The table below lists the volume per atom and formation energy of 11 crystals that contain antimony, all calculated with N12 in VASP. Calculations like these cannot tell us whether all of these crystals can actually be made, and some of them exist only on paper.

```
crystal      structure  volume per atom (Å³)  formation energy (eV/atom)
GeSb              Pmna                22.889                        0.16
SnSb              Pmna                27.079                        0.01
AlGaInSb3         P3m1                30.634                       −0.05
Ga2In2Sb3As       Pmm2                29.985                       −0.10
Cu2HgSbS4        I-42m                21.570                       −0.11
Cu2AgSbS4        I-42m                20.406                       −0.15
Ga4SbAs3            Cm                23.998                       −0.25
NiCuPdSb          Pmmm                14.174                       −0.29
NaCu2SbS4        I-42m                21.251                       −0.35
Ni3Sn2Sb        P6/mmm                16.676                       −0.36
Sb2SeO2         I4/mmm                16.356                       −0.89
```

GeSb has the highest formation energy in the table, at 0.16 eV/atom, and Sb2SeO2 the lowest, at −0.89 eV/atom. Look down the table and a trend appears: crystals whose volume per atom is larger usually have a formation energy that is higher.

The trend does not hold for Ga2In2Sb3As and GeSb. With 29.985 Å³ against 22.889 Å³, Ga2In2Sb3As is the one whose volume per atom is larger, but its formation energy is lower (−0.10 eV/atom against 0.16 eV/atom). Ga4SbAs3 and Cu2HgSbS4 break the pattern too: Ga4SbAs3 has the larger volume per atom (23.998 Å³ against 21.570 Å³), yet its formation energy is lower than that of Cu2HgSbS4 (−0.25 eV/atom against −0.11 eV/atom). Ni3Sn2Sb and Sb2SeO2 have nearly the same volume per atom, 16.676 Å³ and 16.356 Å³, but clearly different formation energies: −0.36 eV/atom against −0.89 eV/atom.